The table lists the density of states near the Fermi level, density and volume per atom of 6 crystals of space group I4/m that contain tellurium, which we calculate with PBEsol in GPAW 26.7.0. Unlike the other columns, the mean atomic mass depends only on the formula.

| crystal | mean atomic mass (u) | DOS within 0.2 eV of the Fermi level (states/eV per atom) | density (g/cm³) | volume per atom (Å³) |
|---|---|---|---|---|
| Au4TeSe5 | 131 | 0.4 | 10.5 | 20.80 |
| Zr5Te4 | 107 | 0.6 | 7.4 | 24.17 |
| Ag4TeSe5 | 95 | 0.5 | 7.6 | 20.89 |
| Ba2CuTeSe6 | 94 | 0.2 | 5.6 | 27.70 |
| Ti5Te4 | 83 | 0.7 | 6.7 | 20.55 |
| Ba2CdTeS6 | 71 | 0.2 | 4.6 | 25.66 |

Where the density of states near the Fermi level is higher, the volume per atom is usually smaller. An exception is Zr5Te4, whose density of states near the Fermi level of 0.6 states/eV per atom is higher than that of Au4TeSe5 (0.4 states/eV per atom), while its volume per atom, 24.17 Å³, is larger than that of Au4TeSe5, 20.80 Å³.